### Computed formation energy and density of selected crystals of space group P-6m2 that contain bismuth

The calculations used PBEsol as implemented in VASP. They were carried out for 11 crystals of space group P-6m2 that contain bismuth. The table gives the resulting formation energy and density. The results do not establish that all of these crystals can be made. Several may exist only on paper.

```
crystal,formation energy (eV/atom),density (g/cm³)
Na6BiSb,-0.4021,3.284
SnBiF,-0.7974,8.954
InAu4Bi,0.0369,15.301
Na6BiP,-0.3309,2.933
ScAlBi2O6,-2.1941,7.116
InAg4Bi,0.0917,10.367
GaInBi2S6,-0.3926,5.426
Na6BiN,0.0646,3.105
Na6BiAs,-0.3758,3.174
Ba6LiBiN2,-0.5972,5.139
Ba2Ag2BiSb,-0.7299,7.300
```

In this table, the formation energy does not follow the density in any clear way. The formation energy ranges from -2.1941 eV/atom for ScAlBi2O6 to 0.0917 eV/atom for InAg4Bi.